# Results for crystals that contain boron: density, formation energy and volume per atom

The table below contains 17 crystals that contain boron, together with their density, formation energy and volume per atom as calculated in UPET 0.3.1 with PET-OMAD-S.

\begin{tabular}{lrrrr}
\hline
crystal & structure & density (g/cm³) & formation energy (eV/atom) & volume per atom (Å³) \\
\hline
Ga3In4BSb8 & P3m1 & 5.742 & 0.046 & 29.88 \\
GaInBSb3 & P3m1 & 5.850 & 0.249 & 26.52 \\
InB2Sb3 & P3m1 & 6.243 & 0.384 & 22.24 \\
GaBSbP3 & P3m1 & 4.253 & 0.084 & 19.21 \\
Al2BAs2P & Imm2 & 3.655 & -0.212 & 18.59 \\
NaAgB2Se4 & I422 & 5.359 & -0.224 & 18.14 \\
NaBS2 & R3m & 2.321 & -0.345 & 17.51 \\
CaSnBN & P4/nmm & 4.480 & -0.359 & 17.01 \\
CsBC7 & Amm2 & 2.888 & -0.119 & 14.56 \\
Ti6Si2B & P-62m & 4.576 & -0.695 & 14.28 \\
LiAgSi2B2 & P-3m1 & 4.050 & 0.145 & 13.16 \\
AlIn2BN4 & P3m1 & 5.694 & -0.255 & 11.79 \\
In3B2N5 & R3m & 6.257 & 0.110 & 11.57 \\
ScZrBC2 & Cmcm & 4.925 & -0.689 & 11.53 \\
ScInB2N4 & P3m1 & 4.812 & -0.384 & 10.24 \\
TaB2 & P6/mmm & 12.410 & -0.719 & 9.03 \\
B6PN5 & P31m & 3.378 & -0.892 & 6.79 \\
\hline
\end{tabular}

The volume per atom ranges from 6.79 Å³ for B6PN5 to 29.88 Å³ for Ga3In4BSb8. Crystals with a larger volume per atom tend to have a higher formation energy as well. One exception concerns NaBS2 and In3B2N5. The volume per atom is larger for NaBS2 (17.51 Å³) than for In3B2N5 (11.57 Å³), while the formation energy of NaBS2, at -0.345 eV/atom, is lower than that of In3B2N5, at 0.110 eV/atom. Although the volume per atom of CsBC7 (14.56 Å³) is close to that of Ti6Si2B (14.28 Å³), their formation energy differs clearly: -0.119 eV/atom against -0.695 eV/atom.